We calculate the minimum direct gap, ionisation energy and electron affinity of 10 films that contain indium with PBEsol in PySCF, and the following table reports the results.

```
crystal           crystal structure                     film  minimum direct gap (eV)  ionisation energy (eV)  electron affinity (eV)
Al2InAs3(100)                 I-4m2                    8.2 Å                      1.4                   5.167                    4.23
InAuTe2(11-20)                 P3m1                    9.1 Å                      0.9                   4.733                    3.87
In5Sb2As3(110)                    –  11 Å, Sb at the surface                      0.4                   4.425                    4.05
AgInTe2(11-20)                 P3m1                    9.1 Å                      0.9                   5.090                    4.22
Cs2RbIn3Te6(101)                  –   8 Å, Cs at the surface                      1.5                   4.342                    3.08
InAs(110)                         –  11 Å, As at the surface                      0.6                   4.855                    4.23
RbInTe2(101)                      –   8 Å, Rb at the surface                      1.4                   4.590                    3.29
InS(001)                       Pnnm                    7.9 Å                      1.3                   5.627                    4.42
InSe(001)                      Pnnm                    6.2 Å                      0.7                   5.286                    4.66
RbK2In3Te6(101)                   –    8 Å, K at the surface                      1.4                   4.751                    3.43
```

InS(001) shows the highest ionisation energy in the table (5.627 eV), while Cs2RbIn3Te6(101) shows the lowest (4.342 eV). A larger electron affinity tends to go with a higher ionisation energy in this table. Compare In5Sb2As3(110) with RbK2In3Te6(101). The electron affinity of In5Sb2As3(110) is larger (4.05 eV against 3.43 eV), while its ionisation energy is lower (4.425 eV against 4.751 eV).